Band gaps of selected crystals that contain iodine

Calculation setup: PBEsol, code GPAW. The table gives band gaps for 10 crystals that contain iodine. Geometries come from an earlier relaxation with r2SCAN. The average atomic mass column is taken from the chemical formula, not computed.

<table>
<tr><th>crystal</th><th>structure</th><th>band gap (eV)</th><th>mean atomic mass (u)</th></tr>
<tr><td>Cs2AuBiI6</td><td>P4/mmm</td><td>0.000</td><td>143</td></tr>
<tr><td>CsAuI3</td><td>I4/mmm</td><td>0.701</td><td>142</td></tr>
<tr><td>RbAuI3</td><td>C2/m</td><td>0.686</td><td>133</td></tr>
<tr><td>CsSbI4</td><td>Cmmm</td><td>1.288</td><td>127</td></tr>
<tr><td>SnPbI2F2</td><td>P4mm</td><td>1.665</td><td>103</td></tr>
<tr><td>CsSnIBrCl</td><td>P4/mmm</td><td>0.196</td><td>99</td></tr>
<tr><td>Cd2Ge2I3N3</td><td>R3</td><td>0.000</td><td>79</td></tr>
<tr><td>BaMgI2F2</td><td>Cm</td><td>2.525</td><td>76</td></tr>
<tr><td>NaI</td><td>rock salt</td><td>3.498</td><td>75</td></tr>
<tr><td>LiI</td><td>rock salt</td><td>4.129</td><td>67</td></tr>
</table>

As mean atomic mass goes up, band gap mostly goes down: entries with a higher mean atomic mass usually show a smaller band gap. The tendency breaks for CsAuI3 and Cd2Ge2I3N3. Although the mean atomic mass of CsAuI3 (142 u) is higher than that of Cd2Ge2I3N3 (79 u), the band gap of CsAuI3 (0.701 eV) is larger than that of Cd2Ge2I3N3 (0.000 eV). CsSbI4 and CsSnIBrCl are another exception: CsSbI4 has the higher mean atomic mass (127 u against 99 u), yet its band gap is larger (1.288 eV against 0.196 eV).